We calculate the band gaps of 11 crystals of space group I4/mcm with HSE06, using VASP, and collect the results in the table below. You start from structures that were already relaxed with r2SCAN. The formula alone fixes the mean atomic mass, so this column does not come from the calculations.

| crystal | band gap (eV) | mean atomic mass (u) |
|---|---|---|
| PbSe2 | 0.2 | 122 |
| TlS | 1.3 | 118 |
| GaInTe2 | 0.2 | 110 |
| GaAgTe2 | 0.0 | 108 |
| Cs3ZnBr5 | 5.0 | 96 |
| AlGaTe2 | 0.8 | 88 |
| GaInSe2 | 0.0 | 86 |
| GaInS2 | 0.0 | 62 |
| BaZrO3 | 4.7 | 55 |
| AlGaS2 | 0.7 | 40 |
| Cr2B | 0.0 | 38 |

Split the table into the 6 crystals that contain gallium and the rest. The mean band gap is 0.3 eV in the first group and 2.2 eV in the second. Knowing the mean atomic mass of a crystal here tells you little about its band gap.